For 11 indium vacancies, the table gives the defect formation energy, outward shift of the neighbours and maximum shift of a host atom as calculated with PET-OMat-S+D3(BJ) in UPET.

| crystal | crystal structure | defect | defect formation energy (eV) | mean outward shift of neighbours (Å) | max. shift of a host atom (Å) |
|---|---|---|---|---|---|
| Al2GaInN4 | P-42m | In vacancy, cell of 31 atoms | 6.1 | 0.02 | 0.1 |
| GaIn3N4 | P3m1 | In vacancy (site 1 of 3), cell of 31 atoms | 6.2 | 0.16 | 0.2 |
| GaInAg2S4 | I-4 | In vacancy, cell of 31 atoms | 4.1 | -0.19 | 0.2 |
| AlInCdO4 | R3m | In vacancy, cell of 27 atoms | 8.4 | 0.19 | 0.2 |
| Al3InP4 | P3m1 | In vacancy, cell of 31 atoms | 3.8 | -0.38 | 0.5 |
| ScAl2InO6 | R3 | In vacancy, cell of 39 atoms | 7.3 | 0.13 | 0.5 |
| AlGa2InAs4 | R3m | In vacancy, cell of 31 atoms | 2.5 | -0.43 | 0.5 |
| In2AsP | P3m1 | In vacancy (next to 1 As and 3 P), cell of 35 atoms | 3.7 | -0.33 | 0.5 |
| In2HgTe4 | I-4 | In vacancy (site 1 of 2), cell of 34 atoms | 2.4 | -0.81 | 1.1 |
| GaInSe2 | P-6m2 | In vacancy, cell of 31 atoms | 2.3 | -0.81 | 1.3 |
| In2BiSbTe6 | – | In vacancy (site 2 of 2), sheet, cell of 19 atoms | 1.4 | -0.44 | 2.5 |

No crystal here exceeds the In vacancy in AlInCdO4 in defect formation energy, and none falls below the In vacancy in In2BiSbTe6. Crystals with a higher defect formation energy tend to have a larger outward shift of the neighbours as well, though not without exception. Compare the In vacancy in In2HgTe4 and the In vacancy in In2BiSbTe6: the first has the higher defect formation energy, 2.4 eV against 1.4 eV, but its outward shift of the neighbours is smaller, -0.81 Å against -0.44 Å. All defects are taken as neutral. Their energies are given for atoms exchanged with the pure elements.